The table lists the maximum zone-centre phonon frequency without LO shift, volume per atom and minimum optical phonon frequency of 10 crystals of two elements. All values were calculated with MEAM in LAMMPS.

```
crystal,structure,"max. phonon at Γ, no LO shift (cm⁻¹)",volume per atom (Å³),min. optical phonon at Γ (cm⁻¹)
Li2Mg,cubic Laves,415,20.6,-35.1
TiAl,P4/nmm,357,16.8,89.1
Al6Co,C2/m,355,15.0,125.2
VPt,Pmma,334,14.0,88.4
Al3Co,Cu3Au type,400,13.8,190.2
Ni5Pd3,P2/m,268,12.6,77.8
Ni3Pd,Pmmm,285,12.1,136.5
Co4Pd,Cmcm,326,11.9,127.3
Ni5Pt,P2/m,289,11.7,100.3
Fe7Co,Cmmm,298,11.7,40.5
```

A tendency is seen between volume per atom and maximum zone-centre phonon frequency without LO shift. Where the volume per atom is larger, the maximum zone-centre phonon frequency without LO shift is mostly higher too. Against this tendency, the maximum zone-centre phonon frequency without LO shift of Ni5Pd3 (268 cm⁻¹) is lower than that of Fe7Co (298 cm⁻¹), although Ni5Pd3 has a larger volume per atom (12.6 Å³ against 11.7 Å³). Negative values in the table stand for imaginary frequencies. Where such a value appears, the structure is not stable in the form given.